## Formation energy and volume per atom of crystals of three elements

We calculated the formation energy and volume per atom of 8 crystals of three elements with OFR2, using VASP. The results are collected in the table.

| crystal | formation energy (eV/atom) | volume per atom (Å³) |
|---|---|---|
| SrYPb6 (Fm-3m) | −0.382 | 28.89 |
| Sr3GaO (Pm-3m) | −1.278 | 26.31 |
| AuPdSn4 (P4/mmm) | −0.217 | 23.48 |
| ZrAlAu (half-Heusler) | −0.636 | 20.41 |
| InAu4Pd7 (P-43m) | 0.206 | 18.98 |
| Hf2TiN (Cmmm) | −0.938 | 16.12 |
| Hf2TaN (Cmmm) | −0.884 | 15.92 |
| Mo3P2C (R32) | −0.362 | 13.02 |

We found no clear connection between the formation energy and the volume per atom of these crystals. The largest volume per atom in the table was found for SrYPb6, at 28.89 Å³. The smallest volume per atom was that of Mo3P2C, at 13.02 Å³.